### Overview of the calculated lattice parameter a, density and band gap of crystals with the zinc-blende structure

For 14 crystals with the zinc-blende structure, the lattice parameter a, density and band gap were calculated with HSE06 using the unnamed code, and the results are given in the table. The mean atomic mass is not a result of the calculations but follows directly from the chemical formula.

| crystal | a (Å) | mean atomic mass (u) | density (g/cm³) | band gap (eV) |
|---|---|---|---|---|
| MgTe | 6.46 | 75.95 | 3.7 | 3.27 |
| MgSe | 5.95 | 51.64 | 3.3 | 3.60 |
| ZnSe | 5.70 | 72.18 | 5.2 | 2.33 |
| GaAs | 5.68 | 72.32 | 5.2 | 1.27 |
| PdGe | 5.58 | 89.53 | 6.8 | 0.00 |
| SiGe | 5.55 | 50.36 | 3.9 | 1.09 |
| ZnS | 5.43 | 48.72 | 4.1 | 3.30 |
| GeC | 4.56 | 42.32 | 5.9 | 2.38 |
| ZnN | 4.55 | 39.69 | 5.6 | 0.00 |
| BP | 4.52 | 20.89 | 3.0 | 1.95 |
| SiC | 4.35 | 20.05 | 3.2 | 2.22 |
| MnN | 4.22 | 34.47 | 6.1 | 0.40 |
| CoN | 4.20 | 36.47 | 6.6 | 0.00 |
| BN | 3.60 | 12.41 | 3.5 | 5.81 |

Values of the lattice parameter a range from 3.60 Å for BN to 6.46 Å for MgTe. A broad positive relation between mean atomic mass and lattice parameter a is seen: the crystals with a higher mean atomic mass mostly show a larger lattice parameter a. One deviation is seen for PdGe compared with MgSe: the mean atomic mass is higher for PdGe (89.53 u) than for MgSe (51.64 u), whereas the lattice parameter a of PdGe (5.58 Å) is smaller than that of MgSe (5.95 Å). Averaged over the 4 crystals that contain nitrogen, the lattice parameter a is 4.14 Å. For the other crystals, the average is 5.38 Å.